Calculated volume per atom and formation energy of crystals that contain gallium

For 17 crystals that contain gallium I calculated the volume per atom and formation energy with r2SCAN, using VASP, and the following table sets out the results. The column with the mean atomic mass needs no calculation, since the formula already fixes it.

```
crystal              volume per atom (Å³)  mean atomic mass (u)  formation energy (eV/atom)
Ga2InN3 (C222)                      12.73                  49.4                       -0.44
LaGa6 (Pm-3m)                       28.17                  79.6                        0.19
Al2Ga3Sb5 (Imm2)                    29.16                  87.2                       -0.24
V4AlGaBi2O16 (P1)                   11.54                  40.6                       -2.31
Ga3PN2 (Imm2)                       13.96                  44.7                       -0.45
Li8Al3GaRh4 (P-43m)                 13.17                  38.6                       -0.51
GaBAsN (Pmm2)                       13.59                  42.4                       -0.09
Ta3Ga (Cmmm)                        17.35                 153.1                       -0.11
Ga3In5Te8 (C2)                      31.99                 112.8                       -0.36
Na3Al3Ga2N6 (P-6)                   12.14                  26.7                       -0.27
GaIn2N3 (P3m1)                      14.23                  56.9                       -0.23
BaGaGeF (P4/nmm)                    22.11                  74.7                       -1.86
Al7GaP4N4 (P1)                      14.82                  27.4                       -0.88
Al4GaB3Sb8 (Cm)                     25.07                  74.0                        0.13
AlGa2P3 (Cm)                        20.32                  43.2                       -0.59
AlGa2InP4 (P-42m)                   21.57                  50.6                       -0.52
YGaO3 (R3c)                         11.26                  41.3                       -2.99
```

Broadly, I see volume per atom and mean atomic mass rising and falling together here, in the sense that a larger volume per atom tends to come with a higher mean atomic mass. Compare Al7GaP4N4 and Ga2InN3. The volume per atom is 14.82 Å³ for Al7GaP4N4 and 12.73 Å³ for Ga2InN3, the mean atomic mass 27.4 u and 49.4 u. Here the crystal with the larger volume per atom has the lower mean atomic mass, contrary to the trend. Here is another case that does not fit. Compared with Ta3Ga, Al4GaB3Sb8 has the larger volume per atom, 25.07 Å³ against 17.35 Å³, and still its mean atomic mass is lower: 74.0 u as opposed to 153.1 u. The mean volume per atom is 13.58 Å³ for the 6 crystals that contain nitrogen and 21.06 Å³ for all others.